The table below lists the work function and mean nearest-neighbour distance of 16 films with (100) faces, as calculated with PBE in VASP.

| crystal | crystal structure | film | work function (eV) | mean nearest-neighbour distance (Å) |
|---|---|---|---|---|
| LaSi(100) | Cmcm | 6.9 Å | 3.454 | 2.76 |
| Ag(100) | C2/m | 8.8 Å | 4.169 | 2.86 |
| Pd3Sn2Bi(100) | – | 9 Å, Bi at the surface | 4.123 | 2.72 |
| Co3Ag(100) | I4/mmm | 3.7 Å | 4.455 | 2.45 |
| ZrHf5N6(100) | C2/m | 4.8 Å | 3.710 | 2.17 |
| GaSb(100) | I-4m2 | 11.1 Å | 4.403 | 2.90 |
| CuAgAuPt3(100) | – | 9 Å, Ag at the surface | 4.794 | 2.69 |
| WMoSi4(100) | – | 8 Å, Si at the surface | 4.486 | 2.55 |
| TiMo(100) | Cmmm | 7.9 Å | 3.630 | 2.60 |
| IrMo(100) | Pmma | 6.7 Å | 4.900 | 2.66 |
| CoNiSi(100) | Pmn2_1 | 5.5 Å | 4.872 | 2.30 |
| AlNi2Sb(100) | Pmn2_1 | 5.8 Å | 4.677 | 2.46 |
| MgZn(100) | Pmmn | 9.3 Å | 3.489 | 2.77 |
| Fe2Co(100) | Fmmm | 4.3 Å | 3.831 | 2.40 |
| ZrTiTa2Si4(100) | – | 7 Å, Zr at the surface | 3.926 | 2.61 |
| CoCu(100) | C2/m | 4.1 Å | 4.777 | 2.42 |

The largest mean nearest-neighbour distance in the table is found for GaSb(100), at 2.90 Å, and the smallest mean nearest-neighbour distance for ZrHf5N6(100), at 2.17 Å. If the crystals are sorted by work function, the values of mean nearest-neighbour distance show no recognisable trend.